# Mean nearest-neighbour distance, electron affinity, ionisation energy and band gap for a set of sheets that contain gallium

We calculated the mean nearest-neighbour distance, electron affinity, ionisation energy and band gap of 8 sheets that contain gallium with PBE. The calculations used Quantum ESPRESSO. The table gives the results.

| crystal | mean nearest-neighbour distance (Å) | electron affinity (eV) | ionisation energy (eV) | band gap (eV) |
|---|---|---|---|---|
| GaN | 1.85 | 3.12 | 5.295 | 2.2 |
| Ga3AlN4 | 1.83 | 2.87 | 5.296 | 2.4 |
| GaAlN2 | 1.82 | 2.68 | 5.299 | 2.6 |
| GaTe | 2.59 | 3.89 | 5.301 | 1.4 |
| GaAl3N4 | 1.81 | 2.53 | 5.303 | 2.8 |
| GaSe | 2.48 | 3.98 | 5.807 | 1.8 |
| GaInSeS | 2.53 | 4.68 | 5.965 | 1.3 |
| LiGaCl4 | 2.40 | 4.53 | 7.847 | 3.3 |

Mean nearest-neighbour distance and band gap mostly run in opposite directions. A larger mean nearest-neighbour distance usually comes with a smaller band gap. LiGaCl4 and Ga3AlN4 go against this trend. The mean nearest-neighbour distance of LiGaCl4 is larger (2.40 Å against 1.83 Å). Yet its band gap is larger: 3.3 eV against 2.4 eV. The 3 crystals that contain aluminium have a mean band gap of 2.6 eV. The others have a mean of 2.0 eV.